# Degree of spin polarisation near the Fermi level, formation energy and maximum atomic spin moment of crystals of space group C2/m that contain copper

The 9 crystals of space group C2/m that contain copper in the table come with their degree of spin polarisation near the Fermi level, formation energy and maximum atomic spin moment. These are PBEsol results from VASP.

| crystal | degree of spin polarisation (%) | formation energy (eV/atom) | max. spin moment of an atom (μB) |
|---|---|---|---|
| Ni2Cu3 | 12.19 | 0.0124 | 0.1 |
| Al5FeCu4 | 18.21 | −0.2155 | 0.8 |
| Ni2Cu2Ru | 19.71 | 0.1683 | 0.9 |
| CoCu5 | 58.96 | 0.1118 | 1.3 |
| CoCu3 | 55.85 | 0.1251 | 1.4 |
| Co2Cu | 64.07 | 0.1021 | 1.6 |
| Co2Cu2Ag | 66.74 | 0.2741 | 1.6 |
| CoCuAu2 | 72.22 | 0.2163 | 1.7 |
| CrCo2CuO4 | 15.38 | −0.9190 | 3.3 |

Crystals with a higher degree of spin polarisation near the Fermi level mostly have a higher formation energy as well. Co2Cu breaks the pattern when set beside Ni2Cu2Ru. Its degree of spin polarisation near the Fermi level is higher (64.07 % against 19.71 %). Its formation energy, however, is lower (0.1021 eV/atom against 0.1683 eV/atom). Averaged over the 6 crystals that contain cobalt, the degree of spin polarisation near the Fermi level is 55.54 %. For the rest it is 16.70 %.